For 15 films with (100) faces, the band gap, ionisation energy and electron affinity were calculated with PBEsol, using GPAW, and are collected in the table.

```
crystal         crystal structure                    film  band gap (eV)  ionisation energy (eV)  electron affinity (eV)
HfTiO4(100)                     –   8 Å, O at the surface          3.042                   6.885                    3.84
ZrO2(100)                P4_2/nmc                   9.0 Å          3.030                   5.144                    2.11
Y3P3S2O10(100)                  –  10 Å, S at the surface          2.785                   5.504                    2.72
SnSiO4(100)               P-42_1m                   4.5 Å          2.631                   7.968                    5.34
WO3(100)                   P4/ncc                   5.3 Å          2.531                   8.397                    5.87
MgCd2S3(100)               Pmn2_1                   8.2 Å          2.127                   6.174                    4.05
MgCd2Se3(100)               I-4m2                   6.4 Å          1.748                   5.732                    3.98
ZrGeO4(100)                  Cmmm                   6.5 Å          1.730                   7.960                    6.23
K2S3(100)                  Cmc2_1                   7.1 Å          1.656                   4.670                    3.01
Rb2S3(100)                 Cmc2_1                   7.4 Å          1.653                   4.477                    2.82
Cd2SeS(100)                Pmn2_1                   6.3 Å          1.603                   5.739                    4.14
MgGeN2(100)                Pna2_1                   5.5 Å          1.568                   4.986                    3.42
SrZnAsF(100)                    –  8 Å, As at the surface          1.070                   3.656                    2.59
Ca4SbPO(100)                 I4mm                   4.5 Å          0.982                   2.600                    1.62
Nb2SeCO2(100)                P2_1                  16.3 Å          0.634                   6.557                    5.92
```

In general, the electron affinity is larger where the ionisation energy is higher. Not all crystals follow this pattern. For HfTiO4(100), the ionisation energy is 6.885 eV and thus higher than the 5.739 eV of Cd2SeS(100), while the electron affinity of HfTiO4(100) (3.84 eV) is smaller than that of Cd2SeS(100) (4.14 eV). WO3(100) shows the highest ionisation energy of the table and Ca4SbPO(100) the lowest.